Table of density and mean nearest-neighbour distance for crystals that contain tungsten

For 21 crystals that contain tungsten, the table gives the density and mean nearest-neighbour distance as calculated with PBEsol in VASP 6.6.1. Calculations of this kind do not show whether all of these crystals can be made, and some exist only on paper.

| crystal | structure | density (g/cm³) | mean nearest-neighbour distance (Å) |
|---|---|---|---|
| WGeO5 | Pmm2 | 6.569 | 1.83 |
| ReW3O12 | Cm | 7.022 | 1.84 |
| WB4 | Immm | 8.904 | 1.87 |
| TiIr2WO8 | Cmm2 | 9.497 | 1.93 |
| Li2W3O9 | P-3m1 | 6.884 | 1.96 |
| TaNb2WO8 | P-1 | 8.165 | 2.00 |
| MgCdW2O6 | Pmn2_1 | 9.216 | 2.02 |
| Hf3WO8 | Cmmm | 9.691 | 2.03 |
| CrWN2 | P-3m1 | 12.182 | 2.06 |
| HfAl2WN4 | P3m1 | 10.011 | 2.08 |
| CrWMoN3 | R32 | 10.994 | 2.11 |
| Ta3W2C5 | Immm | 15.098 | 2.19 |
| AlGaW4C2 | P-6m2 | 13.571 | 2.27 |
| TiCo8W3 | P-4m2 | 12.741 | 2.43 |
| Ta2NbCo12W | I4/mmm | 12.220 | 2.51 |
| VW | R-3m | 13.589 | 2.62 |
| HfWSi | half-Heusler | 11.322 | 2.65 |
| RuW | Pmma | 16.243 | 2.68 |
| TaW2Mo | P2/m | 16.711 | 2.74 |
| TaNbW2 | P2/m | 16.173 | 2.77 |
| RbW | CsCl type | 9.364 | 3.14 |

Where the mean nearest-neighbour distance is larger, the density is usually higher too. Compare RbW and Ta3W2C5: the mean nearest-neighbour distance of RbW is larger (3.14 Å against 2.19 Å), but its density is lower (9.364 g/cm³ against 15.098 g/cm³). At 16.711 g/cm³, the density of TaW2Mo is the highest in the table. At 6.569 g/cm³, that of WGeO5 is the lowest.